### Table of electron affinity, band gap and ionisation energy: films that contain sodium

Below are the electron affinity, band gap and ionisation energy for 12 films that contain sodium. All values are my own calculations, done with r2SCAN in VASP 6.6.1. The structures were relaxed beforehand with PBEsol, not with the method used here.

```
crystal         crystal structure                     film  electron affinity (eV)  band gap (eV)  ionisation energy (eV)
NaCl(001)                       –  14 Å, Na at the surface                   1.090            5.9                   7.031
NaLi9O5(311)                    –  14 Å, Na at the surface                   1.095            1.8                   2.881
NaMgF3(100)                  Pnma                    5.5 Å                   1.500            6.7                   8.221
Na5Br2Cl3(100)               C2/m                    9.1 Å                   1.503            5.2                   6.698
Na3Li2Cl5(001)                  –  14 Å, Li at the surface                   1.693            5.8                   7.506
Na3Sb(0001)              P6_3/mmc                    9.5 Å                   1.841            1.1                   2.911
NaPN2(110)                  I-42d                   10.5 Å                   2.066            3.4                   5.440
NaLiS2(010)                  C2/m                   11.4 Å                   3.541            1.4                   4.947
Na3Ag2Cl5(001)                  –  14 Å, Ag at the surface                   3.705            2.3                   5.973
NaGaTe2(101)               I4/mcm                    7.8 Å                   3.815            1.4                   5.184
NaBiTe2(11-20)                R3m                   10.5 Å                   3.939            1.2                   5.133
Na2CdSnS4(001)              I-42m                   16.4 Å                   5.533            0.9                   6.466
```

On the whole, the band gap is smaller where the electron affinity is larger. Na3Li2Cl5(001) and NaLi9O5(311) go against this. Na3Li2Cl5(001) has the larger electron affinity of the two, 1.693 eV compared with 1.095 eV, but its band gap, 5.8 eV, is larger than the 1.8 eV of NaLi9O5(311).

Likewise, Na3Ag2Cl5(001) does not follow the trend when set against Na3Sb(0001): with 3.705 eV its electron affinity is larger than the 1.841 eV of Na3Sb(0001), and still its band gap is larger (2.3 eV vs. 1.1 eV). NaCl(001) and NaLi9O5(311) have nearly the same electron affinity (1.090 eV and 1.095 eV) but clearly different band gaps: 5.9 eV and 1.8 eV. Of all entries, Na2CdSnS4(001) comes out with the largest electron affinity (5.533 eV). The smallest electron affinity is that of NaCl(001), at 1.090 eV.